### Band gap and mean nearest-neighbour distance, computed for crystals of 5 elements

Calculations with PBEsol in GPAW 26.7.0 gave the band gap and mean nearest-neighbour distance of 15 crystals of 5 elements shown in the table. Unlike the other columns, mean atomic mass does not come from the calculations but from the formula.

| crystal | structure | mean atomic mass (u) | band gap (eV) | mean nearest-neighbour distance (Å) |
|---|---|---|---|---|
| CdSn2PbTe3Se | Pmmm | 127.35 | 0.00 | 3.0171 |
| CsKInAgCl6 | F-43m | 60.74 | 0.75 | 2.7576 |
| Sc4Zn4Cd2PdPt | Cm | 80.64 | 0.00 | 2.6923 |
| ZrHfV2Si2Ge2 | Pmm2 | 71.63 | 0.00 | 2.6325 |
| Ga2Tl2TeSeS2 | Pma2 | 102.36 | 0.22 | 2.5950 |
| Sc2V2AlGaAs2 | Pm | 54.79 | 0.00 | 2.5615 |
| AlGa2InSbAs3 | Cm | 78.47 | 0.29 | 2.4998 |
| Al2GaInSbAs5 | Cm | 73.49 | 0.26 | 2.4990 |
| Ti2WMoSe2S2 | P3m1 | 74.70 | 0.00 | 2.4583 |
| Zn2CdHg2PbS6 | P1 | 86.99 | 0.66 | 2.4438 |
| MgZn2CdSe2S2 | Cm | 61.19 | 1.56 | 2.3948 |
| Li2Ga4CuAgS8 | Amm2 | 45.04 | 1.16 | 2.3211 |
| Be2SiGeAs3P | P1 | 46.81 | 0.53 | 2.2307 |
| BaCaZrHfO6 | I-4 | 54.31 | 3.86 | 2.1872 |
| Y4Hf2TiSnO14 | C2/m | 50.14 | 2.99 | 2.0722 |

Mean nearest-neighbour distance and band gap tend to move in opposite directions across the table. The tendency does not hold for CsKInAgCl6 compared with Ti2WMoSe2S2. Although CsKInAgCl6 has the larger mean nearest-neighbour distance (2.7576 Å, against 2.4583 Å for Ti2WMoSe2S2), its band gap of 0.75 eV is larger than the 0.00 eV of Ti2WMoSe2S2. The largest value of mean nearest-neighbour distance belongs to CdSn2PbTe3Se (3.0171 Å), the smallest to Y4Hf2TiSnO14 (2.0722 Å).